## Calculated band gaps for crystals that contain calcium

Calculated band gaps are given for 10 crystals that contain calcium. The calculations were done with r2SCAN in GPAW. For the structures, an earlier relaxation with PBEsol was used. No calculation gives the mean atomic mass. It is read from the formula.

| crystal | structure | mean atomic mass (u) | band gap (eV) |
|---|---|---|---|
| CaTiO2F2 | R3m | 26 | 3.18 |
| CaAlSi | P-6m2 | 32 | 0.00 |
| Ca3Li | Cu3Au type | 32 | 0.00 |
| SrCaTi2O6 | Fm-3m | 32 | 2.34 |
| CaSi2 | I4_1/amd | 32 | 0.00 |
| CaMgS2 | P4/mmm | 32 | 2.89 |
| Ca2HfGeO6 | P4/mmm | 43 | 3.06 |
| SrCaHfGeO6 | F-43m | 47 | 5.30 |
| RbCaInP2 | P-4m2 | 60 | 1.17 |
| BaCaLi2Bi2 | P-3m1 | 102 | 0.46 |

A clear link between band gap and mean atomic mass is not seen here. A mean band gap of 3.47 eV is obtained for the 4 crystals that contain oxygen. The remaining crystals give 0.75 eV. Whether each of these crystals can actually be made is not shown by such calculations. Some are known only on paper.